Here you find 7 point defects in crystals that contain oxygen with their change in volume per atom and distance to the site's neighbours, each calculated with PET-OMat-S in UPET.

```
crystal	crystal structure	defect	change in volume (%)	mean distance to neighbours (Å)
CuAgO	Cmme	Pb-doped, cell of 24 atoms	2.97	2.445
HfTiNi2O6	R3	Cu-doped, cell of 40 atoms	0.35	2.174
Sc2Si2O7	Fd-3m	Cd-doped, cell of 44 atoms	1.49	2.165
MgTaNbO6	P-42_1m	Mo-doped, cell of 36 atoms	-0.58	1.993
TiSiO4	F-43m	Sb-doped, cell of 24 atoms	-3.93	1.993
MgZnSi2O6	R3	V-doped, cell of 40 atoms	1.90	1.944
ZrHfSi2O8	I-4m2	Ge-doped, cell of 36 atoms	1.33	1.745
```

The change in volume per atom is largest for Pb-doped CuAgO, at 2.97 %, and smallest for Sb-doped TiSiO4, at -3.93 %. Knowing the change in volume per atom of a crystal here tells you little about its distance to the site's neighbours.